### Table of band gaps for crystals of space group R3m that contain sulfur

Here we collect the band gaps of 7 crystals of space group R3m that contain sulfur. The values come from calculations with HSE06, run in VASP 6.6.1. The geometries come from an earlier relaxation with r2SCAN+rVV10. The mean atomic mass comes from the chemical formula, not from the calculations.

| crystal | band gap (eV) | mean atomic mass (u) |
|---|---|---|
| MoS2 | 1.4 | 53.36 |
| Sc2TeS2 | 0.7 | 56.33 |
| Mo4TeS7 | 1.5 | 61.32 |
| GeSb2S4 | 0.4 | 63.48 |
| WS2 | 1.6 | 82.65 |
| Ta4TeS7 | 0.0 | 89.65 |
| W4TeS7 | 1.6 | 90.62 |

Knowing the mean atomic mass of a crystal here says little about its band gap. With 89.65 u and 90.62 u, Ta4TeS7 and W4TeS7 hardly differ in mean atomic mass. In band gap they clearly do, with 0.0 eV and 1.6 eV.